# Table of band gap, effective hole mass, formation energy and effective electron mass for crystals of 5 elements

The table below lists band gap, effective hole mass, formation energy and effective electron mass for 9 crystals of 5 elements. All values were calculated at the PBEsol level with VASP.

| crystal | structure | band gap (eV) | hole mass (mₑ) | formation energy (eV/atom) | electron mass (mₑ) |
|---|---|---|---|---|---|
| RbCdH2I3O | Cc | 2.6 | 0.811 | -1.1123 | 0.30 |
| Cs2Ag2SiGeO6 | C2 | 1.5 | 1.158 | -1.5936 | 0.42 |
| Mg5HgTe2Se3S | Cm | 1.3 | 0.451 | -0.9345 | 0.16 |
| AlGa3InBP6 | P1 | 1.1 | 0.254 | -0.3173 | 0.36 |
| Cs2GeSnI4Br2 | Pmmm | 0.9 | 0.321 | -1.0969 | 0.23 |
| AlGaIn3AsP4 | Cm | 0.8 | 0.169 | -0.2905 | 0.07 |
| Mg2Zn6TeSeS6 | Cm | 0.6 | 0.450 | -0.8193 | 0.16 |
| Zn8Cd2TeSeS8 | Pm | 0.6 | 0.314 | -0.6782 | 0.14 |
| Hg3Pb3TeSe2S3 | P31m | 0.3 | 0.590 | -0.1791 | 0.19 |

Crystals with a higher formation energy tend to have a smaller band gap, though not in every case. AlGa3InBP6 and Mg2Zn6TeSeS6 do not follow this tendency. AlGa3InBP6 has the higher formation energy (-0.3173 eV/atom against -0.8193 eV/atom), but its band gap (1.1 eV) is larger than that of Mg2Zn6TeSeS6 (0.6 eV).